Data: formation energy and Poisson's ratio of crystals of space group P-6m2

The following 8 crystals of space group P-6m2 are listed with their formation energy and Poisson's ratio, as calculated in SevenNet 0.13.0 with SevenNet-l3i5. Mean atomic masses are taken from the formulas, not from the calculations.

```
crystal     mean atomic mass (u)  formation energy (eV/atom)  Poisson's ratio
Sr2NiCuSb2                 90.17                       -0.69             0.31
Ta2Nb2CN3                  75.22                       -0.75             0.33
Li2Zn2AgAu                 74.91                       -0.31             0.41
Sr2NiCuAs2                 74.55                       -0.80             0.28
La2HSeSF                   68.14                       -2.31             0.29
TaNb2CN2                   67.80                       -0.76             0.30
TiCo6Mo                    62.18                       -0.20             0.37
Sr2NiCuP2                  59.90                       -0.84             0.29
```

Li2Zn2AgAu has the highest Poisson's ratio in the table (0.41), Sr2NiCuAs2 the lowest (0.28). In most cases, the higher the formation energy, the higher the Poisson's ratio. Sr2NiCuAs2 and La2HSeSF depart from this. The formation energy of Sr2NiCuAs2 is higher (-0.80 eV/atom against -2.31 eV/atom), but its Poisson's ratio is lower (0.28 against 0.29). The 3 crystals that contain strontium have a mean Poisson's ratio of 0.29, the others one of 0.34. Poisson's ratio shows no steady trend down the group in the series Sr2NiCuP2 0.29, Sr2NiCuAs2 0.28, Sr2NiCuSb2 0.31.